**Crystals of space group Pmm2 that contain phosphorus and their lattice parameter a, bulk modulus and shear modulus**

The table below gives the lattice parameter a, bulk modulus and shear modulus of 17 crystals of space group Pmm2 that contain phosphorus. All values come from PBE calculations carried out in VASP 6.6.1.

```
crystal	a (Å)	bulk modulus (GPa)	shear modulus (GPa)
Al4As3P	4.01	71.00	41.63
Al4SbAs2P	4.10	65.00	38.10
CaCdPCl	4.41	40.01	22.02
Al2Ga2AsP3	3.94	75.59	46.70
AlInSbP	4.25	53.76	28.97
Al3InAs3P	4.10	65.58	37.41
Al2GaInAsP3	4.01	71.18	41.24
Al3Ga3AsP5	3.92	77.17	47.65
Al5GaAsP5	3.92	79.13	46.56
Al3InSbAsP2	4.13	63.35	35.56
Al3InSbAs2P	4.18	60.24	34.29
ZnSnAsP	4.12	58.97	34.21
SrCdPCl	4.78	32.54	10.40
TaNb3P4	3.34	190.89	107.84
TaWMo2P4	3.22	218.96	134.64
Al3BAs2P2	3.76	84.67	50.49
MgCdPCl	4.39	30.17	13.10
```

On the whole, the shear modulus grows with the bulk modulus, although the trend admits exceptions. Compare Al3InAs3P with Al4SbAs2P. The bulk modulus of Al3InAs3P is higher (65.58 GPa against 65.00 GPa), while its shear modulus is lower (37.41 GPa against 38.10 GPa). Among these crystals, TaWMo2P4 has the highest bulk modulus, 218.96 GPa, and MgCdPCl the lowest, 30.17 GPa.